For 6 crystals of space group I4/mmm, mean nearest-neighbour distance and formation energy were calculated with PET-OMat-S, using UPET.

| crystal | mean nearest-neighbour distance (Å) | formation energy (eV/atom) |
|---|---|---|
| Hf2TiCN2 | 2.2115 | −1.550 |
| Al2Pd3 | 2.5774 | −0.826 |
| GaSe | 2.5265 | −0.364 |
| Ti2Cu3 | 2.6067 | −0.079 |
| Sn3Se2S | 2.9558 | −0.427 |
| Zr4CN2 | 2.2727 | −1.352 |

A larger mean nearest-neighbour distance is mostly found in crystals whose formation energy is higher. GaSe does not fit this trend. Its formation energy is higher than that of Al2Pd3 (−0.364 eV/atom against −0.826 eV/atom), yet its mean nearest-neighbour distance is smaller (2.5265 Å against 2.5774 Å). Of all crystals here, Ti2Cu3 has the highest formation energy and Hf2TiCN2 the lowest.